## Calculated electron affinity, ionisation energy and minimum direct gap of films that contain zirconium

The table lists the electron affinity, ionisation energy and minimum direct gap of 7 films that contain zirconium, all calculated with LAK in VASP. The crystal structures had been relaxed with PBEsol before these calculations.

| crystal | crystal structure | film | electron affinity (eV) | ionisation energy (eV) | minimum direct gap (eV) |
|---|---|---|---|---|---|
| ZrSiC2(11-20) | R3m | 9.9 Å | 2.75 | 3.77 | 1.16 |
| ZrSiO4(110) | I4_1/amd | 9.4 Å | 3.41 | 8.23 | 4.91 |
| ZrHfO4(010) | Pmmn | 5.4 Å | 2.03 | 4.97 | 2.94 |
| Li2ZrF6(10-10) | P-31m | 12.9 Å | 1.86 | 9.36 | 7.49 |
| ZrHfSe4(100) | I-4m2 | 10.5 Å | 5.11 | 6.03 | 1.27 |
| ZrTiO4(010) | P2/c | 5.1 Å | 4.19 | 8.49 | 4.30 |
| ZrO2(001) | P4_2/mnm | 8.1 Å | 1.89 | 5.48 | 3.62 |

- The ionisation energy tended to follow the minimum direct gap. Crystals whose minimum direct gap was larger generally showed a higher ionisation energy.
- The tendency did not hold for ZrSiO4(110) and ZrTiO4(010). ZrSiO4(110) had a minimum direct gap of 4.91 eV and an ionisation energy of 8.23 eV, while ZrTiO4(010) had 4.30 eV and 8.49 eV, so the larger minimum direct gap came with the lower ionisation energy.
- Of the crystals in the table, Li2ZrF6(10-10) had the highest ionisation energy, at 9.36 eV, and ZrSiC2(11-20) the lowest, at 3.77 eV.